**Log entry: formation energy, longitudinal speed of sound and Young's modulus of crystals that contain mercury**

For 20 crystals that contain mercury I ran PET-OMat-S calculations in UPET to get the formation energy, longitudinal speed of sound and Young's modulus. The values are in the table.

| crystal | structure | formation energy (eV/atom) | longitudinal speed of sound (km/s) | Young's modulus (GPa) |
|---|---|---|---|---|
| AgHgSCl | Pmma | −0.42 | 2.37 | 16.3 |
| Zn2HgTe2Se | P3m1 | −0.39 | 2.96 | 27.7 |
| Mn2HgTe3 | Imm2 | −0.12 | 3.00 | 34.2 |
| CdHgTeSe | Pmm2 | −0.35 | 2.94 | 36.5 |
| ZnHg8Te6S3 | P31m | −0.16 | 2.82 | 37.5 |
| Hg4Te3Se | P-43m | −0.16 | 2.69 | 37.8 |
| Hg3Te2Se | Imm2 | −0.17 | 2.75 | 38.6 |
| Hg4TeS3 | P-43m | −0.11 | 2.95 | 39.7 |
| CaHgSn2 | P4/mmm | −0.39 | 2.84 | 39.9 |
| ZnHg2Te3 | Imm2 | −0.26 | 2.86 | 41.4 |
| CdHgSeS | I-4m2 | −0.39 | 3.30 | 42.2 |
| Mg3HgSe2S2 | Cmm2 | −1.03 | 4.18 | 43.5 |
| CdHg4S5 | P3m1 | −0.23 | 3.29 | 43.6 |
| Hg5SeS4 | Cm | −0.14 | 3.09 | 44.2 |
| MgHg4S5 | I-4m2 | −0.38 | 3.41 | 46.0 |
| Eu2AlHg | Heusler | −0.39 | 2.82 | 50.7 |
| HgS | rock salt | 0.04 | 3.17 | 58.0 |
| ZnHgS2 | Cm | −0.46 | 3.86 | 59.4 |
| HgP2 | P4_32_12 | 0.05 | 3.87 | 71.9 |
| TiCo2Hg | Heusler | 0.01 | 4.39 | 112.6 |

- The longitudinal speed of sound and the Young's modulus tend to rise together in this table, although a few rows break the pattern.
- One exception is Mn2HgTe3: its longitudinal speed of sound is higher than that of Eu2AlHg (3.00 km/s against 2.82 km/s), yet its Young's modulus is lower (34.2 GPa against 50.7 GPa).
- Zn2HgTe2Se and Hg3Te2Se likewise do not fit. I get a higher longitudinal speed of sound for Zn2HgTe2Se (2.96 km/s) than for Hg3Te2Se (2.75 km/s), and still the Young's modulus of Zn2HgTe2Se (27.7 GPa) is lower than that of Hg3Te2Se (38.6 GPa).
- I get the lowest Young's modulus for AgHgSCl (16.3 GPa) and the highest Young's modulus for TiCo2Hg (112.6 GPa).